Computed work function, density of states near the Fermi level and mean nearest-neighbour distance for films with (100) faces

The table below holds the work function, density of states near the Fermi level and mean nearest-neighbour distance of 8 films with (100) faces. All values were calculated with PBEsol in GPAW 26.7.0.

```
crystal       crystal structure                    film  work function (eV)  DOS within 0.2 eV of the Fermi level (states/eV per atom)  mean nearest-neighbour distance (Å)
InAg(100)                     –  7 Å, In at the surface                 4.3                                                      0.396                               2.8941
ZrGe(100)                  Pnma                  10.5 Å                 2.8                                                      0.567                               2.6527
TaMo(100)                  Cmmm                   6.4 Å                 4.0                                                      1.774                               2.6316
Zr2SiGe(100)             Pmn2_1                   3.8 Å                 3.9                                                      0.679                               2.6032
HfVSi(100)               P4/nmm                   5.4 Å                 4.2                                                      1.026                               2.5509
CuAu(100)                  Pmmn                   4.2 Å                 4.9                                                      0.344                               2.5501
LiIr3(100)                 Imm2                   8.0 Å                 4.5                                                      0.868                               2.5404
Si2GeC(100)              Pmn2_1                   5.0 Å                 4.9                                                      0.444                               2.0020
```

The work function and the mean nearest-neighbour distance tend to move in opposite directions across the table. An exception is InAg(100): its work function is larger than that of Zr2SiGe(100) (4.3 eV against 3.9 eV), yet its mean nearest-neighbour distance is larger (2.8941 Å against 2.6032 Å). At the extremes of mean nearest-neighbour distance stand InAg(100) with 2.8941 Å and Si2GeC(100) with 2.0020 Å.